Crystals of four elements: minimum direct gaps

Here are 10 crystals of four elements with their minimum direct gaps. These values come from HSE06@PBE calculations run in GPAW. Before these calculations, the structures had been relaxed with a different method, r2SCAN. The mean atomic mass isn't a calculated result. It follows directly from the chemical formula.

| crystal | structure | mean atomic mass (u) | minimum direct gap (eV) |
|---|---|---|---|
| Ge2Sb2Te4Se | Cm | 109 | 0.581 |
| AlGaIn2As4 | Cm | 78 | 0.898 |
| Zn3CdTe2Se2 | Pm | 90 | 1.416 |
| ZnGePbSe4 | I-4 | 94 | 1.691 |
| Al5InAs5P | Cm | 55 | 2.191 |
| MgBeHgS3 | P3m1 | 55 | 2.258 |
| MgZn7Se2S6 | P3m1 | 52 | 2.640 |
| CaSn2PbO6 | Pmm2 | 58 | 4.016 |
| La2TaNbO8 | C2 | 57 | 5.953 |
| Y2SiGeO7 | Cm | 36 | 6.307 |

In this set, Y2SiGeO7 has the largest minimum direct gap, 6.307 eV, and Ge2Sb2Te4Se the smallest, 0.581 eV. Looking down the columns, crystals with a higher mean atomic mass usually show a smaller minimum direct gap. CaSn2PbO6 and Al5InAs5P go against the trend. The mean atomic mass is higher for CaSn2PbO6 (58 u versus 55 u), but the minimum direct gap of CaSn2PbO6 (4.016 eV) is larger than that of Al5InAs5P (2.191 eV).